# Computed Fermi velocities for crystals of the WC type

The Fermi velocities shown here for 8 crystals of the WC type come from PW91 calculations run in FLEUR MaX-R8.1. All geometries were relaxed with PBEsol first, and the values here were calculated on those. The mean atomic mass column comes straight from the chemical formula, not from the calculations.

| crystal | mean Fermi velocity (×10⁵ m/s) | mean atomic mass (u) |
|---|---|---|
| VN | 2.5 | 32.5 |
| TaC | 3.8 | 96.5 |
| MoSb | 5.3 | 108.9 |
| PtMo | 5.7 | 145.5 |
| MoP | 6.3 | 63.5 |
| MoN | 6.4 | 55.0 |
| WP | 6.8 | 107.4 |
| WN | 7.2 | 98.9 |

The Fermi velocity ranges from 2.5 ×10⁵ m/s for VN up to 7.2 ×10⁵ m/s for WN. The Fermi velocity doesn't follow the mean atomic mass in any obvious pattern across this table.